For 8 crystals that contain tin, the minimum direct gaps were calculated with PBEsol+D3(BJ) in GPAW, and the results are collected below. The crystal structures had been relaxed beforehand with a different method, PBE. Only the mean atomic mass is not a calculated result. It is obtained from the formula.

```
crystal               minimum direct gap (eV)  mean atomic mass (u)
Cs2SnI6 (Fm-3m)                          0.20                127.33
Ge3Sn3N8 (R3)                            0.46                 49.01
SnSiO4 (Cmmm)                            1.76                 35.13
Na4SnS4 (P-42_1c)                        1.97                 37.66
Si7SnC8 (P3m1)                           2.17                 25.71
ZnAl6SnN8 (Pm)                           2.20                 28.63
Rb2SnO2 (P2_12_12_1)                     2.27                 64.33
La2BeSnO6 (R-3)                          3.79                 50.15
```

In this table, the mean atomic mass and the minimum direct gap show no clear relation to each other. The mean minimum direct gap is 2.61 eV for the 3 crystals that contain oxygen and 1.40 eV for those that do not.